**Crystals of three elements: formation energy, density and maximum zone-centre phonon frequency without LO shift**

Here are 13 crystals of three elements with their formation energy, density and maximum zone-centre phonon frequency without LO shift. The values come from MACE-MPA-0 calculations run in MACE 0.3.16. No calculation is behind the mean atomic mass. It is read off the formula.

```
crystal   structure  formation energy (eV/atom)  density (g/cm³)  mean atomic mass (u)  max. phonon at Γ, no LO shift (cm⁻¹)
SrMgO4         I422                       -1.63              4.1                    29                                790.93
SnTeO5         Pnma                       -1.10              4.1                    47                                851.58
CaPd4O8        R-3m                       -0.92              5.3                    46                                488.45
Al6Ni5Cu       Cmmm                       -0.59              5.9                    43                                344.36
InCuO          Aem2                       -0.56              6.2                    65                                603.94
In3AgO2        R-3m                       -0.46              6.1                    81                                464.68
CoNiSi4      P4/mmm                       -0.45              4.8                    38                                361.68
GaB5P6           Cm                       -0.27              3.3                    26                                569.84
GeSnSe4        Imma                       -0.24              5.4                    85                                195.22
Ti2TaCo6       C222                       -0.18              9.2                    70                                241.69
LaGeB12      P4/mmm                       -0.13              3.9                    24                               1260.68
In2Cu3Au      P-6m2                        0.08             10.0                   103                                180.23
ZrSiC2          R3m                        0.14              4.4                    36                                657.43
```

On the whole, density goes down as maximum zone-centre phonon frequency without LO shift goes up: where the maximum zone-centre phonon frequency without LO shift is higher, the density tends to be lower. This does not hold for InCuO and CoNiSi4, though: the maximum zone-centre phonon frequency without LO shift of InCuO is higher (603.94 cm⁻¹ compared with 361.68 cm⁻¹), yet its density is higher than that of CoNiSi4 (6.2 g/cm³ compared with 4.8 g/cm³).